The table lists the minimum direct gaps of 10 crystals that contain yttrium, calculated with PBEsol in Quantum ESPRESSO. The calculations start from structures that had already been relaxed with PBE. The mean atomic mass in the table is not a result of the calculations but follows directly from the chemical formula.

| crystal | structure | mean atomic mass (u) | minimum direct gap (eV) |
|---|---|---|---|
| YAlO3 | cubic perovskite | 32.8 | 3.4 |
| YAl2InN4 | Cmmm | 39.2 | 1.3 |
| Ba2YNbO6 | Fm-3m | 55.2 | 3.0 |
| YGaO3 | C2/m | 41.3 | 2.8 |
| YTaO4 | P-4m2 | 55.6 | 2.8 |
| Y3Sc3InN7 | R3m | 43.9 | 0.9 |
| YAl2BN4 | P3m1 | 26.2 | 2.0 |
| YScAl2N4 | Cmmm | 30.5 | 0.7 |
| YAl3N4 | P3m1 | 28.2 | 2.6 |
| Y2Sc2GaN5 | R3m | 40.7 | 1.1 |

The largest minimum direct gap in the table belongs to YAlO3 (3.4 eV), the smallest to YScAl2N4 (0.7 eV). There is no obvious connection here between the mean atomic mass and the minimum direct gap. With 41.3 u and 40.7 u, YGaO3 and Y2Sc2GaN5 are nearly matched in mean atomic mass. In minimum direct gap, however, they differ clearly: 2.8 eV for YGaO3 and 1.1 eV for Y2Sc2GaN5. Grouping the table shows a mean minimum direct gap of 0.9 eV among the 3 crystals that contain scandium and of 2.6 eV among the remainder.